The 12 crystals that contain tin in the table were treated with PET-OMat-S in UPET 0.3.1, and their bulk modulus, shear modulus and mean nearest-neighbour distance are given as calculated.

| crystal | structure | bulk modulus (GPa) | shear modulus (GPa) | mean nearest-neighbour distance (Å) |
|---|---|---|---|---|
| CsRbSnI6 | F-43m | 9.6 | 3.95 | 3.20 |
| CuAgAuSn | Pmmm | 88.6 | 15.26 | 2.91 |
| GeSn2C | Pm | 38.7 | 15.66 | 2.24 |
| Ca3Y3Sn2 | Pmmm | 37.3 | 24.80 | 3.43 |
| Sn3As4 | P-43m | 37.3 | 28.05 | 2.69 |
| ZnCdSn2As2P2 | P1 | 52.6 | 29.07 | 2.50 |
| CeCo2GeSn | I4mm | 94.9 | 39.00 | 2.53 |
| Al3Cu12Sn | P-6m2 | 123.9 | 46.00 | 2.58 |
| V3Mn3SnPb | P3m1 | 98.6 | 53.09 | 2.53 |
| Nb3Ru3Si2GeSn | Pm | 157.1 | 54.78 | 2.49 |
| Si12SnC3 | P3m1 | 87.8 | 56.41 | 2.11 |
| SnO2 | Pa-3 | 187.9 | 97.66 | 2.11 |

Crystals with a higher shear modulus tend to have a smaller mean nearest-neighbour distance. Al3Cu12Sn is an exception: its shear modulus is higher than that of GeSn2C (46.00 GPa against 15.66 GPa), yet its mean nearest-neighbour distance is larger (2.58 Å against 2.24 Å).